**Results for mean nearest-neighbour distance, minimum direct gap and surface energy of films with (001) faces**

The table lists the mean nearest-neighbour distance, minimum direct gap and surface energy of 11 films with (001) faces, as calculated with PBEsol in VASP.

```
crystal       crystal structure    film  mean nearest-neighbour distance (Å)  minimum direct gap (eV)  surface energy (J/m²)
GeO2(001)              P4_12_12   9.0 Å                                 1.72                     2.16                   1.55
LiGaO2(001)            P4_12_12   6.4 Å                                 1.82                     2.68                   1.43
KBrO4(001)               I4_1/a   9.8 Å                                 1.83                     3.29                   0.11
Sc2AlN3(001)             I4/mmm   6.5 Å                                 2.05                     0.64                   1.07
GaN(001)              rock salt   8.4 Å                                 2.09                     1.94                   1.06
Mg2ZnO3(001)             I4/mmm  12.7 Å                                 2.10                     3.14                   0.97
ZnS(001)               P4_2/mnm   7.6 Å                                 2.24                     2.63                   0.54
CaO(001)              rock salt   7.2 Å                                 2.35                     2.93                   0.73
MgS(001)              rock salt   7.8 Å                                 2.54                     3.19                   0.51
PbS(001)              rock salt  12.0 Å                                 2.74                     1.11                   0.24
CaSe(001)             rock salt   5.9 Å                                 2.89                     2.32                   0.42
```

The lowest surface energy was calculated for KBrO4(001) and the highest for GeO2(001), with values of 0.11 J/m² and 1.55 J/m² respectively. Crystals with a larger mean nearest-neighbour distance tend to have a lower surface energy.

One exception is given by CaO(001), whose mean nearest-neighbour distance (2.35 Å) is larger than that of KBrO4(001) (1.83 Å) while its surface energy (0.73 J/m²) is higher than that of KBrO4(001) (0.11 J/m²). A clear difference in surface energy is found between LiGaO2(001) (1.43 J/m²) and KBrO4(001) (0.11 J/m²), despite a nearly identical mean nearest-neighbour distance of 1.82 Å and 1.83 Å. For the 3 entries that contain sulfur, the mean surface energy comes to 0.43 J/m². The other entries give a mean of 0.92 J/m².